## Results for crystals of space group P3m1: minimum optical phonon frequency and elastic constant C11

Calculated minimum optical phonon frequency and elastic constant C11 are given for 19 crystals of space group P3m1. The calculations used PBEsol and were run in GPAW.

| crystal | min. optical phonon at Γ (cm⁻¹) | C11 (GPa) |
|---|---|---|
| Si2SnC3 | 131.19 | 383.1 |
| GaInAs2 | 43.25 | 104.9 |
| Si3GeC2 | 84.23 | 220.3 |
| Ge2SnS3 | 49.73 | 115.5 |
| Mg2SeS | 69.28 | 76.2 |
| MgMnTe2 | 33.98 | 57.1 |
| Al3BiSbAs | 36.75 | 94.6 |
| AlBSbP | 83.78 | 181.3 |
| K2Sn2TeC | 30.33 | 70.3 |
| CuAgCl2 | 21.97 | 47.4 |
| MgBeHg2Te4 | 17.49 | 59.9 |
| SrZnCdAs2 | 57.35 | 107.3 |
| VSiC2 | 106.33 | 379.4 |
| LuZnAgP2 | 84.21 | 172.8 |
| Ge2PbC3 | 79.25 | 302.3 |
| TiCu | 84.39 | 100.5 |
| Al2BAs3 | 61.28 | 142.0 |
| LaYO3 | 119.51 | 224.3 |
| Mg3HgSe2S2 | 27.62 | 76.6 |

In this table the minimum optical phonon frequency is highest for Si2SnC3 and lowest for MgBeHg2Te4, with values of 131.19 cm⁻¹ and 17.49 cm⁻¹. Crystals with a higher elastic constant C11 tend to have a higher minimum optical phonon frequency as well, though not in every case. GaInAs2 and Mg2SeS do not follow this tendency. GaInAs2 has the higher elastic constant C11 (104.9 GPa against 76.2 GPa), but its minimum optical phonon frequency (43.25 cm⁻¹) is lower than that of Mg2SeS (69.28 cm⁻¹). One more exception is given by Ge2PbC3 and TiCu. Although the elastic constant C11 of Ge2PbC3 is higher (302.3 GPa compared with 100.5 GPa), the minimum optical phonon frequency of Ge2PbC3 is lower (79.25 cm⁻¹ compared with 84.39 cm⁻¹). For the 3 crystals in the table that contain silicon, the minimum optical phonon frequency averages 107.25 cm⁻¹. The remaining crystals average 56.26 cm⁻¹. It is not shown here that all of these crystals are obtainable. Several may exist only on paper.